The values in the table are the mean nearest-neighbour distance, Fermi velocity and density of states near the Fermi level of 9 crystals of space group Cmmm, each calculated with SCAN in VASP 6.6.1.

```
crystal  mean nearest-neighbour distance (Å)  mean Fermi velocity (×10⁵ m/s)  DOS within 0.2 eV of the Fermi level (states/eV per atom)
WMo                                    2.728                             8.6                                                       0.48
FeCo                                   2.440                             5.7                                                       0.48
FeCo3                                  2.482                             4.4                                                       0.55
TiSi                                   2.608                             4.4                                                       0.55
NbMo                                   2.774                             7.8                                                       0.60
NbW                                    2.770                             7.7                                                       0.61
AgMo                                   2.638                             5.9                                                       0.64
TaW                                    2.748                             7.1                                                       0.68
TiW                                    2.715                             4.3                                                       1.30
```

Where the Fermi velocity was higher, the mean nearest-neighbour distance was usually larger too. One exception was FeCo compared with TiW. Its Fermi velocity was higher, at 5.7 ×10⁵ m/s versus 4.3 ×10⁵ m/s, but its mean nearest-neighbour distance, at 2.440 Å, was smaller than the 2.715 Å of TiW. Among these crystals, NbMo had the largest mean nearest-neighbour distance, at 2.774 Å, and FeCo the smallest, at 2.440 Å.